Calculated mean nearest-neighbour distance, maximum zone-centre phonon frequency without LO shift and minimum optical phonon frequency for crystals of space group F-43m

The table lists the mean nearest-neighbour distance, maximum zone-centre phonon frequency without LO shift and minimum optical phonon frequency of 11 crystals of space group F-43m, calculated with WC in SIESTA 5.4.2.

| crystal | mean nearest-neighbour distance (Å) | max. phonon at Γ, no LO shift (cm⁻¹) | min. optical phonon at Γ (cm⁻¹) |
|---|---|---|---|
| CuAgPdBi | 2.847 | 137.7 | 93.0 |
| CuAgPdSb | 2.788 | 154.2 | 103.5 |
| Li2CuSb | 2.728 | 377.1 | 138.6 |
| Ni2AuSn | 2.672 | 195.8 | 137.3 |
| Ni2AgSn | 2.659 | 204.2 | 146.4 |
| Ni2PdSn | 2.621 | 218.6 | 147.5 |
| NbMnAlCo | 2.556 | 339.2 | 213.8 |
| TaMnAlCo | 2.554 | 341.9 | 198.1 |
| CoNi2Sn | 2.534 | 257.1 | 188.6 |
| AlNiCu2 | 2.477 | 330.3 | 191.3 |
| HgSO4 | 1.610 | 1086.7 | −153.7 |

At 2.847 Å, the mean nearest-neighbour distance of CuAgPdBi is the largest in the table. That of HgSO4, at 1.610 Å, is the smallest. Where the mean nearest-neighbour distance is larger, the maximum zone-centre phonon frequency without LO shift is usually lower. Li2CuSb has a larger mean nearest-neighbour distance than CoNi2Sn (2.728 Å against 2.534 Å). Its maximum zone-centre phonon frequency without LO shift, at 377.1 cm⁻¹, is nevertheless higher than the 257.1 cm⁻¹ of CoNi2Sn.

Negative entries in the phonon table stand for imaginary frequencies. An imaginary frequency indicates that the structure, as given, is not stable.